The table below collects the mean nearest-neighbour distance and density of states near the Fermi level for 8 crystals of space group F-43m, computed with r2SCAN-L in VASP. Unlike the other columns, the mean atomic mass follows from the formula alone.

```json
[
  {"crystal": "TiCu4Ag", "mean atomic mass (u)": 68, "mean nearest-neighbour distance (Å)": 2.564, "DOS within 0.2 eV of the Fermi level (states/eV per atom)": 0.69},
  {"crystal": "MnCoRhGe", "mean atomic mass (u)": 72, "mean nearest-neighbour distance (Å)": 2.562, "DOS within 0.2 eV of the Fermi level (states/eV per atom)": 0.27},
  {"crystal": "TiCu4Ru", "mean atomic mass (u)": 67, "mean nearest-neighbour distance (Å)": 2.515, "DOS within 0.2 eV of the Fermi level (states/eV per atom)": 1.04},
  {"crystal": "TiCu4Ir", "mean atomic mass (u)": 82, "mean nearest-neighbour distance (Å)": 2.514, "DOS within 0.2 eV of the Fermi level (states/eV per atom)": 0.81},
  {"crystal": "MnCoPtGe", "mean atomic mass (u)": 95, "mean nearest-neighbour distance (Å)": 2.626, "DOS within 0.2 eV of the Fermi level (states/eV per atom)": 0.32},
  {"crystal": "TiCu4Pt", "mean atomic mass (u)": 83, "mean nearest-neighbour distance (Å)": 2.528, "DOS within 0.2 eV of the Fermi level (states/eV per atom)": 0.42},
  {"crystal": "MnCoAuGe", "mean atomic mass (u)": 96, "mean nearest-neighbour distance (Å)": 2.694, "DOS within 0.2 eV of the Fermi level (states/eV per atom)": 0.61},
  {"crystal": "MnCoIrGe", "mean atomic mass (u)": 95, "mean nearest-neighbour distance (Å)": 2.576, "DOS within 0.2 eV of the Fermi level (states/eV per atom)": 0.26}
]
```

If we look down the mean nearest-neighbour distance column, MnCoAuGe has the largest mean nearest-neighbour distance, 2.694 Å, while TiCu4Ir has the smallest mean nearest-neighbour distance, 2.514 Å. On the whole, mean atomic mass and mean nearest-neighbour distance go up together, in the sense that crystals whose mean atomic mass is higher mostly have a larger mean nearest-neighbour distance. One exception is TiCu4Ir against TiCu4Ag: TiCu4Ir has the higher mean atomic mass (82 u against 68 u), yet its mean nearest-neighbour distance is smaller, 2.514 Å against 2.564 Å.